## Calculated maximum atomic spin moment and mean nearest-neighbour distance of films with (11-20) faces that contain copper

Here we have calculated the maximum atomic spin moment and mean nearest-neighbour distance for 10 films with (11-20) faces that contain copper, using PBEsol as the method and VASP as the program, and collected the results in a table.

| crystal | crystal structure | film | max. spin moment of an atom (μB) | mean nearest-neighbour distance (Å) |
|---|---|---|---|---|
| CoCuSn2(11-20) | P-3m1 | 4.0 Å | 0.521 | 2.492 |
| Ni3Cu2Ru(11-20) | – | 7 Å, Ru at the surface | 1.645 | 2.442 |
| Ni3Cu2Pt(11-20) | – | 7 Å, Pt at the surface | 0.720 | 2.438 |
| Ni3Cu2Ag(11-20) | – | 7 Å, Ag at the surface | 0.493 | 2.413 |
| NiCu(11-20) | R-3m | 4.9 Å | 0.443 | 2.393 |
| CoNiCu(11-20) | P3m1 | 6.2 Å | 1.837 | 2.367 |
| Co3CuAg2(11-20) | – | 8 Å, Cu at the surface | 1.778 | 2.367 |
| CoCu(11-20) | WC type | 7.4 Å | 1.805 | 2.357 |
| Co2Cu(11-20) | CdI2 type | 3.7 Å | 1.849 | 2.321 |
| CrCuS2(11-20) | R3m | 3.5 Å | 2.828 | 2.218 |

In most cases, the crystal with the larger maximum atomic spin moment of a pair is also the one whose mean nearest-neighbour distance is smaller, so one property tends to fall as the other rises. Not every pair follows the trend, however. Ni3Cu2Ru(11-20) has a larger maximum atomic spin moment than NiCu(11-20), with 1.645 μB compared with 0.443 μB, but its mean nearest-neighbour distance of 2.442 Å is larger than the 2.393 Å of NiCu(11-20). Averaged over the 5 crystals that contain nickel, the maximum atomic spin moment is 1.028 μB. For all the other crystals, the average is 1.756 μB. If we sort the table by maximum atomic spin moment, CrCuS2(11-20) comes out on top with 2.828 μB, and NiCu(11-20) sits at the bottom with 0.443 μB.